Table of density of states near the Fermi level, volume per atom and Fermi velocity, elemental crystals

Listed here are 11 elemental crystals together with their density of states near the Fermi level, volume per atom and Fermi velocity, each calculated with MS2 in GPAW.

| crystal | structure | DOS within 0.2 eV of the Fermi level (states/eV per atom) | volume per atom (Å³) | mean Fermi velocity (×10⁵ m/s) |
|---|---|---|---|---|
| Ru | bcc | 1.81 | 13.8 | 3.93 |
| Ba | fcc | 1.61 | 65.5 | 2.31 |
| Nb | hcp | 1.35 | 18.3 | 4.81 |
| Ru | fcc | 1.03 | 13.4 | 6.99 |
| Ca | fcc | 1.02 | 42.2 | 4.30 |
| Fe | bcc | 0.83 | 11.0 | 4.69 |
| Bi | bcc | 0.63 | 29.7 | 14.23 |
| Li | fcc | 0.48 | 19.9 | 8.20 |
| Sn | I4_1/amd | 0.45 | 26.5 | 13.22 |
| Cu | hcp | 0.32 | 11.3 | 9.98 |
| Au | fcc | 0.28 | 17.2 | 13.54 |

The Fermi velocity and the density of states near the Fermi level tend to move in opposite directions: where the Fermi velocity is higher, the density of states near the Fermi level is mostly lower. Bi and Cu run against this tendency. Bi has the higher Fermi velocity of the two (14.23 ×10⁵ m/s against 9.98 ×10⁵ m/s), yet its density of states near the Fermi level is higher (0.63 states/eV per atom against 0.32 states/eV per atom). Of the crystals in the table, Ru (bcc) has the highest density of states near the Fermi level (1.81 states/eV per atom) and Au the lowest (0.28 states/eV per atom).